# Table of band gap, mean nearest-neighbour distance and shear modulus for crystals that contain antimony

For 7 crystals that contain antimony, the band gap, mean nearest-neighbour distance and shear modulus below were calculated with PBE in VASP.

| crystal | structure | band gap (eV) | mean nearest-neighbour distance (Å) | shear modulus (GPa) |
|---|---|---|---|---|
| Al12SbAsP10 | Amm2 | 0.9 | 2.40 | 44.5 |
| Ca6SbAsN2 | Fm-3m | 0.6 | 2.61 | 50.5 |
| AlInSbAs | Pm | 0.0 | 2.61 | 25.8 |
| In4Sb3P | Pmm2 | 0.0 | 2.73 | 21.1 |
| GaInSb2 | P3m1 | 0.0 | 2.74 | 22.2 |
| InSb | rock salt | 0.0 | 3.07 | 13.2 |
| Si3Sb4 | I-43d | 0.0 | 2.65 | 6.6 |

Crystals with a larger band gap mostly have a higher shear modulus. One exception: Al12SbAsP10 has a larger band gap than Ca6SbAsN2 (0.9 eV against 0.6 eV), while its shear modulus is lower (44.5 GPa against 50.5 GPa). The 3 crystals that contain arsenic have a mean shear modulus of 40.3 GPa, the others one of 15.8 GPa.